Each of the 16 point defects in crystals that contain potassium in the table was calculated with PBEsol in VASP, and the columns give the resulting change in volume per atom and distance to the site's neighbours.

\begin{tabular}{lrrrr}
\hline
crystal & crystal structure & defect & change in volume (\%) & mean distance to neighbours (Å) \\
\hline
K2CaC2O6 & R-3m & 12.5\% Al & 3.43 & 1.69 \\
K2HgO2 & I4/mmm & Al-doped, cell of 25 atoms & -1.35 & 1.69 \\
K4AlCuF8 & C2/m & 6.25\% O & -3.31 & 1.77 \\
KNbO3 & R3m & Ta-doped, cell of 35 atoms & -0.25 & 1.93 \\
K2ZrWO6 & P4/mmm & 16.7\% N & 1.15 & 2.03 \\
KBe2BO3F2 & R32 & Cl-doped, cell of 36 atoms & 5.14 & 2.04 \\
K3NaS2O8 & P-3m1 & Sr-doped, cell of 42 atoms & 3.03 & 2.45 \\
KAgO2 & Cmcm & 25\% Sr & -3.10 & 2.54 \\
K2SnAs2S6 & P-3 & Cd-doped, cell of 33 atoms & -1.16 & 2.58 \\
KIn9Co2 & P6/mmm & Fe-doped, cell of 24 atoms & 0.40 & 2.71 \\
K2NaGaAs2 & C2/c & Pb-doped, cell of 24 atoms & 3.79 & 2.81 \\
KCu4S3 & P4/mmm & I-doped, cell of 32 atoms & 3.71 & 2.83 \\
K2PtH4 & I4/mmm & Rb-doped, cell of 28 atoms & 1.78 & 2.90 \\
KNa3Al2In2 & P-4m2 & Pb-doped, cell of 32 atoms & 1.02 & 3.27 \\
KB3H3 & Fm-3m & Cs-doped, cell of 56 atoms & 3.91 & 3.28 \\
K4CdAs2 & R-3m & Sr-doped, cell of 28 atoms & -1.58 & 3.68 \\
\hline
\end{tabular}

The change in volume per atom ranges from −3.31 % for K4AlCuF8 with 6.25% O to 5.14 % for Cl-doped KBe2BO3F2. Across the table, knowing the change in volume per atom of a crystal says little about its distance to the site's neighbours.